Below are the calculated volume per atom and density of 12 crystals of space group R-3m that contain selenium. The calculations used PBE as implemented in VASP. The mean atomic mass depends only on the formula of a crystal and is therefore not part of the calculated results.

<table>
<tr><th>crystal</th><th>volume per atom (Å³)</th><th>density (g/cm³)</th><th>mean atomic mass (u)</th></tr>
<tr><td>NaSe3</td><td>24.6</td><td>4.38</td><td>64.98</td></tr>
<tr><td>Mn2RuSe4</td><td>18.5</td><td>6.74</td><td>75.26</td></tr>
<tr><td>Sb3Se2</td><td>28.6</td><td>6.08</td><td>104.64</td></tr>
<tr><td>Mg5Se2</td><td>23.9</td><td>2.77</td><td>39.92</td></tr>
<tr><td>ZrHfSe3</td><td>26.1</td><td>6.45</td><td>101.33</td></tr>
<tr><td>Be3TeSe2</td><td>18.4</td><td>4.69</td><td>52.10</td></tr>
<tr><td>Zn2CdSe3</td><td>25.4</td><td>5.23</td><td>80.01</td></tr>
<tr><td>Y2Se</td><td>28.0</td><td>5.07</td><td>85.59</td></tr>
<tr><td>Si3Se2</td><td>20.0</td><td>4.02</td><td>48.44</td></tr>
<tr><td>AsSe2</td><td>24.5</td><td>5.27</td><td>77.62</td></tr>
<tr><td>Zn3Se2</td><td>19.5</td><td>6.04</td><td>70.82</td></tr>
<tr><td>LiBiSe2</td><td>24.6</td><td>6.31</td><td>93.47</td></tr>
</table>

There is a general tendency for a higher mean atomic mass to go with a larger volume per atom. The tendency does not hold for Mn2RuSe4 and Mg5Se2. Although the mean atomic mass of Mn2RuSe4 is higher (75.26 u compared with 39.92 u), its volume per atom of 18.5 Å³ is smaller than the 23.9 Å³ of Mg5Se2. It is worth remembering that PBE usually overestimates volumes slightly, and the densities therefore come out slightly low.